The following table gathers calculated values of the effective electron mass, band gap and mean nearest-neighbour distance for 8 crystals of space group C222_1. All of them come from r2SCAN calculations carried out in VASP.

| crystal | electron mass (mₑ) | band gap (eV) | mean nearest-neighbour distance (Å) |
|---|---|---|---|
| AlGa2In2Sb5 | 0.03 | 0.38 | 2.7069 |
| AlGaInSb2P | 0.07 | 0.54 | 2.5655 |
| Si4GeSn | 0.27 | 0.61 | 2.4212 |
| Na2HgSiO4 | 0.49 | 2.02 | 1.8683 |
| SnSiO4 | 0.54 | 3.68 | 1.6791 |
| Na2ZnSiO4 | 0.44 | 3.84 | 1.8336 |
| GeO2 | 0.47 | 4.15 | 1.7339 |
| SiGeO4 | 0.51 | 5.12 | 1.6414 |

The band gap and the mean nearest-neighbour distance broadly run against each other: where the band gap is larger, the mean nearest-neighbour distance is usually smaller. The tendency breaks down for Na2ZnSiO4 and SnSiO4: Na2ZnSiO4 has the larger band gap of the two (3.84 eV against 3.68 eV), yet its mean nearest-neighbour distance (1.8336 Å) is larger than that of SnSiO4 (1.6791 Å). Of the crystals in the table, AlGa2In2Sb5 has the largest mean nearest-neighbour distance, at 2.7069 Å, and SiGeO4 the smallest, at 1.6414 Å.